For 12 crystals that contain silicon, the volume per atom and minimum optical phonon frequency were calculated with PET-OMat-S, using UPET, and the results are collected in the table.

\begin{tabular}{lrrr}
\hline
crystal & structure & volume per atom (Å³) & min. optical phonon at Γ (cm⁻¹) \\
\hline
Sr2Au2SiGe & Pmm2 & 25.25 & 59.32 \\
Ag4SiGeS6 & P1 & 22.28 & 22.88 \\
BeAl2SiP4 & I-42m & 18.87 & 165.38 \\
Pt2SiGe & Pmm2 & 17.27 & 40.00 \\
LiRu3Si2 & P6/mmm & 15.74 & -113.07 \\
PdPt5SiGe2 & Amm2 & 15.47 & 43.59 \\
Pd4Si3Ge & R3 & 14.99 & 66.06 \\
TaNiSi4 & R-3m & 14.97 & 116.98 \\
NiPdSi4 & R-3m & 14.84 & 60.17 \\
NbMo2Si6 & C222 & 13.92 & 174.14 \\
Co4Ni4Si3Ge & Pm & 11.02 & 117.88 \\
Si2SnC5 & Cm & 10.92 & 178.00 \\
\hline
\end{tabular}

As a rule, where the volume per atom is larger, the minimum optical phonon frequency is lower. Sr2Au2SiGe and LiRu3Si2 go against this tendency: Sr2Au2SiGe has the larger volume per atom (25.25 Å³ against 15.74 Å³), yet its minimum optical phonon frequency is higher, 59.32 cm⁻¹ against -113.07 cm⁻¹. Another case of this kind involves BeAl2SiP4 and NiPdSi4. Although BeAl2SiP4 has the larger volume per atom of the two, 18.87 Å³ compared with 14.84 Å³, its minimum optical phonon frequency of 165.38 cm⁻¹ is higher than the value of 60.17 cm⁻¹ found for NiPdSi4. The largest volume per atom in this set belongs to Sr2Au2SiGe (25.25 Å³) and the smallest to Si2SnC5 (10.92 Å³). LiRu3Si2 and PdPt5SiGe2 sit almost level in volume per atom (15.74 Å³ and 15.47 Å³), while their minimum optical phonon frequency values, -113.07 cm⁻¹ and 43.59 cm⁻¹, are well apart. The phonon frequencies are listed in the table below, and any negative entry is to be read as an imaginary frequency. Where such an entry appears, the structure is not stable in the form given.